### Table of effective electron mass and minimum direct gap for crystals that contain lead

Below are the effective electron mass and minimum direct gap of 14 crystals that contain lead. All values come from PBEsol calculations run in VASP.

```
crystal,electron mass (mₑ),minimum direct gap (eV)
Zn4PbS5 (R3m),0.93,1.3
BaZr2PbO6 (Pm),0.70,3.5
ZrAl2PbO6 (P4/mmm),0.68,2.6
Sc2PbS4 (Pnma),0.65,1.6
Si5PbN8 (Pm),0.55,1.7
Pb2O3 (Cmcm),0.50,1.0
BePbS2 (P3m1),0.47,0.8
CsRbPbCl6 (F-43m),0.42,1.2
Ge5PbC6 (P3m1),0.40,1.1
Cs2Pb2I3Br3 (Pmm2),0.35,1.4
ZrHf2Pb3O9 (Amm2),0.33,2.8
ZnPbSb4O12 (P-31m),0.32,2.2
ZrSn2PbO6 (Fm-3m),0.26,1.7
RbPbBr3 (cubic perovskite),0.19,1.4
```

Of all the crystals listed, Zn4PbS5 has the largest effective electron mass at 0.93 mₑ, while RbPbBr3 has the smallest at 0.19 mₑ. The minimum direct gap does not follow the effective electron mass in any obvious way here. Among the 3 crystals that contain sulfur, the mean effective electron mass comes to 0.68 mₑ. The other crystals reach a mean of 0.43 mₑ.